The following table covers 8 crystals of three elements. It shows their calculated effective hole mass and band gap, obtained with WC in SIESTA. The atomic positions and cell shapes had already been relaxed with PBEsol. The present calculations start from those structures. Keep in mind that the mean atomic mass is fixed by the formula. It is not an outcome of the calculations.

```
crystal   structure  hole mass (mₑ)  mean atomic mass (u)  band gap (eV)
Ba2ZnH6      I4/mmm           0.289                  38.5           1.54
Sc2SeO2      I4/mmm           0.479                  40.2           1.20
SrGa2As2     P2_1/c           0.541                  75.4           1.01
YAlS3          Imma           0.598                  42.4           1.09
HfSi4C5         R3m           0.725                  35.1           1.17
MgSiN2       Pna2_1           1.401                  20.1           4.15
Mg6SnO7        R-3m           1.448                  26.9           0.56
TaNbO5          P-1           3.972                  50.6           2.70
```

For the band gap, the two ends of the range are MgSiN2 and Mg6SnO7. MgSiN2 sits at the top with 4.15 eV, and Mg6SnO7 sits at the bottom with 0.56 eV. The band gap and the mean atomic mass show no clear relation in this table.